Calculated minimum direct gaps of crystals of space group P4/mmm

Listed here are 10 crystals of space group P4/mmm together with their minimum direct gaps, which were computed with LDA using PySCF 2.15.1. Before these calculations, all structures were relaxed with PBEsol. The column of mean atomic masses is taken from the formulas and does not come from the calculations.

\begin{tabular}{lrr}
\hline
crystal & mean atomic mass (u) & minimum direct gap (eV) \\
\hline
ScInN2 & 47 & 0.8 \\
TlPbI2Br & 149 & 0.9 \\
Sr2ZrPbO6 & 57 & 0.9 \\
CsPbIBr2 & 125 & 1.2 \\
Ba2HfTiO6 & 60 & 2.0 \\
KLaTi2O6 & 37 & 2.0 \\
Ba2TiSnO6 & 54 & 2.0 \\
Sr2SeS & 72 & 2.4 \\
KZr2BiO6 & 53 & 2.5 \\
KHf2BiO6 & 70 & 2.5 \\
\hline
\end{tabular}

The mean atomic mass and the minimum direct gap show no clear relation to each other in this table.